Table of density and density of states near the Fermi level for crystals of space group P4mm

Below are density and density of states near the Fermi level of 9 crystals of space group P4mm. All values were calculated with PBE using GPAW 26.7.0.

```
crystal     density (g/cm³)  DOS within 0.2 eV of the Fermi level (states/eV per atom)
W2Si3Ge               10.27                                                       0.13
Al3NiRhRu              7.23                                                       0.29
ZnAlCd                 5.93                                                       0.30
MgCu3S4                3.71                                                       0.31
Zn2HgAsP               6.56                                                       0.37
Zr2ZnPt                9.77                                                       0.63
Co2Cu4PtRu            11.10                                                       0.76
MnCr3GaSn              8.27                                                       0.89
LaCeTa2S2              8.09                                                       1.30
```

Of all entries, Co2Cu4PtRu reaches the highest density (11.10 g/cm³), while MgCu3S4 has the lowest (3.71 g/cm³). In this set, density of states near the Fermi level shows no clear dependence on density.